Computed values for crystals that contain fluorine: volume per atom, minimum direct gap, formation energy and density

The table lists the volume per atom, minimum direct gap, formation energy and density of 9 crystals that contain fluorine. All values were calculated with PBEsol in VASP.

\begin{tabular}{lrrrr}
\hline
crystal & volume per atom (Å³) & minimum direct gap (eV) & formation energy (eV/atom) & density (g/cm³) \\
\hline
ScInAg2F6 (Fm-3m) & 15.7 & 0.3 & -2.109 & 5.2 \\
VTlF8 (Amm2) & 13.5 & 2.0 & -2.307 & 5.0 \\
PbF3 (Fm-3m) & 22.5 & 2.3 & -2.106 & 4.9 \\
NaAsF4 (Pmn2\_1) & 12.1 & 4.1 & -2.236 & 4.0 \\
BiF3 (Pnma) & 13.3 & 5.2 & -2.457 & 8.3 \\
Rb2SnF6 (P-3m1) & 16.9 & 5.4 & -2.765 & 4.4 \\
BaMgF4 (R-3m) & 14.7 & 5.7 & -3.499 & 4.5 \\
BaMg2F6 (P-3m1) & 13.3 & 5.8 & -3.458 & 4.2 \\
KNaF2 (R-3m) & 15.4 & 6.1 & -2.688 & 2.7 \\
\hline
\end{tabular}

The minimum direct gap ranges from 0.3 eV for ScInAg2F6 to 6.1 eV for KNaF2. Crystals with a higher formation energy mostly have a smaller minimum direct gap. This is a tendency, not a strict rule. KNaF2 is an exception. Its formation energy is higher than that of BaMgF4 (−2.688 eV/atom against −3.499 eV/atom). Yet its minimum direct gap, 6.1 eV, is larger than that of BaMgF4, 5.7 eV.